### Computed minimum direct gap, lattice parameter a and formation energy, crystals with the spinel structure that contain oxygen

The table below lists the minimum direct gap, lattice parameter a and formation energy of 9 crystals with the spinel structure that contain oxygen, which we calculate with r2SCAN in the unnamed plane-wave code. The mean atomic mass is not a calculated result. It follows from the formula.

| crystal | mean atomic mass (u) | minimum direct gap (eV) | a (Å) | formation energy (eV/atom) |
|---|---|---|---|---|
| ZnAl2O4 | 26.2 | 4.8 | 8.08 | −2.8975 |
| MgCo2O4 | 29.5 | 1.8 | 8.08 | −1.8467 |
| Zn2SiO4 | 31.8 | 3.3 | 8.14 | −2.1614 |
| CaCo2O4 | 31.7 | 1.9 | 8.42 | −1.8228 |
| Sc2ZnO4 | 31.3 | 3.7 | 8.73 | −3.1923 |
| Na2MoO4 | 29.4 | 4.9 | 9.07 | −2.2391 |
| Na2WO4 | 42.0 | 5.7 | 9.09 | −2.3386 |
| In2CdO4 | 58.0 | 1.6 | 9.20 | −1.6977 |
| CaIn2O4 | 47.7 | 2.6 | 9.28 | −2.2482 |

The table shows a tendency for lattice parameter a and mean atomic mass to rise together. Compare Na2MoO4 with Zn2SiO4: Na2MoO4 has the larger lattice parameter a, 9.07 Å against 8.14 Å, while its mean atomic mass of 29.4 u is lower than the 31.8 u of Zn2SiO4. Averaging the lattice parameter a gives 8.32 Å over the 3 crystals that contain zinc and 8.86 Å over the others.